Using MACE 0.3.16, I obtained the defect formation energy, outward shift of the neighbours and maximum shift of a host atom of 16 lithium vacancies at the MACE-MPA-0 level. These calculated values are listed in the table.

| crystal | crystal structure | defect | defect formation energy (eV) | mean outward shift of neighbours (Å) | max. shift of a host atom (Å) |
|---|---|---|---|---|---|
| Li4SiO4 | P-1 | Li vacancy (site 1 of 4), cell of 53 atoms | 3.5 | 0.198 | 0.234 |
| LiAlO2 | P4_12_12 | Li vacancy, cell of 31 atoms | 3.9 | 0.133 | 0.167 |
| NaLiNb2O6 | R3 | Li vacancy, cell of 39 atoms | 4.1 | 0.120 | 0.157 |
| LiNbO3 | R3c | Li vacancy, cell of 39 atoms | 4.5 | 0.116 | 0.159 |
| NaLiTa2O6 | R3 | Li vacancy, cell of 39 atoms | 3.4 | 0.111 | 0.138 |
| LiTaO3 | R3c | Li vacancy, cell of 39 atoms | 3.5 | 0.092 | 0.117 |
| LiGaSiO4 | C2/m | Li vacancy, cell of 27 atoms | 4.1 | 0.054 | 0.094 |
| Li4SO3 | P3m1 | Li vacancy (site 4 of 4), cell of 31 atoms | 1.2 | 0.009 | 0.321 |
| LiYZrHf | P3m1 | Li vacancy, cell of 35 atoms | 1.0 | −0.007 | 0.100 |
| LiMg | Amm2 | Li vacancy, −1.5% biaxial strain in the (10-10) plane, cell of 31 atoms | 0.8 | −0.020 | 0.124 |
| Li11Mg | P-6m2 | Li vacancy (site 3 of 6), cell of 47 atoms | 0.6 | −0.024 | 0.077 |
| LiCu3 | I4/mmm | Li vacancy, cell of 31 atoms | 1.1 | −0.040 | 0.046 |
| Li5Tl2 | R-3m | Li vacancy (site 2 of 3), cell of 27 atoms | 0.8 | −0.052 | 0.208 |
| Li5AlAgSn | R3m | Li vacancy (next to 3 Ag, 3 Al, 7 Li and 1 Sn), cell of 31 atoms | 1.1 | −0.066 | 0.296 |
| Li2ZrN2 | P-3m1 | Li vacancy, cell of 44 atoms | 1.5 | −0.076 | 0.271 |
| LiMgN | Pnma | Li vacancy, cell of 23 atoms | 1.3 | −0.092 | 0.481 |

Of the crystals in the table, the Li vacancy in LiNbO3 has the highest defect formation energy, 4.5 eV, and the Li vacancy in Li11Mg has the lowest, 0.6 eV. Crystals with a higher defect formation energy tend to have a larger outward shift of the neighbours as well, although the trend is not strict.

I find a departure from this tendency in the Li vacancy in LiMgN and the Li vacancy in LiMg. The defect formation energy is 1.3 eV for the Li vacancy in LiMgN and 0.8 eV for the Li vacancy in LiMg, so it is higher for the Li vacancy in LiMgN, yet the outward shift of the neighbours of the Li vacancy in LiMgN, −0.092 Å, is smaller than the −0.020 Å of the Li vacancy in LiMg. I also find the opposite behaviour for the Li vacancy in Li2ZrN2 and the Li vacancy in LiYZrHf, where the higher defect formation energy belongs to the Li vacancy in Li2ZrN2 (1.5 eV, compared with 1.0 eV for the Li vacancy in LiYZrHf) but the outward shift of the neighbours of the Li vacancy in Li2ZrN2, −0.076 Å, is smaller than the −0.007 Å obtained for the Li vacancy in LiYZrHf.